Crystals of space group C2/m: mean nearest-neighbour distance, bulk modulus and transverse speed of sound

Calculations with MACE-MPA-0 in MACE gave the mean nearest-neighbour distance, bulk modulus and transverse speed of sound of 8 crystals of space group C2/m. The table shows the results.

| crystal | mean nearest-neighbour distance (Å) | bulk modulus (GPa) | transverse speed of sound (km/s) |
|---|---|---|---|
| AlB5O | 1.6375 | 186.29 | 5.6 |
| ScGa4In3O12 | 2.0086 | 162.04 | 3.4 |
| Zr3Ti2N5 | 2.1898 | 247.62 | 4.4 |
| Zr4HfN5 | 2.2663 | 254.75 | 3.9 |
| Co2NiPdSi8 | 2.3285 | 164.67 | 2.9 |
| Co6Pd | 2.4742 | 190.53 | 3.2 |
| Fe3Ni2 | 2.4896 | 167.87 | 2.7 |
| Fe2CoNi4Pd | 2.5482 | 194.70 | 3.3 |

In most cases, a higher transverse speed of sound comes with a smaller mean nearest-neighbour distance. An exception is Fe2CoNi4Pd. Its transverse speed of sound of 3.3 km/s is higher than the 2.9 km/s of Co2NiPdSi8. Its mean nearest-neighbour distance of 2.5482 Å is larger than the 2.3285 Å of Co2NiPdSi8.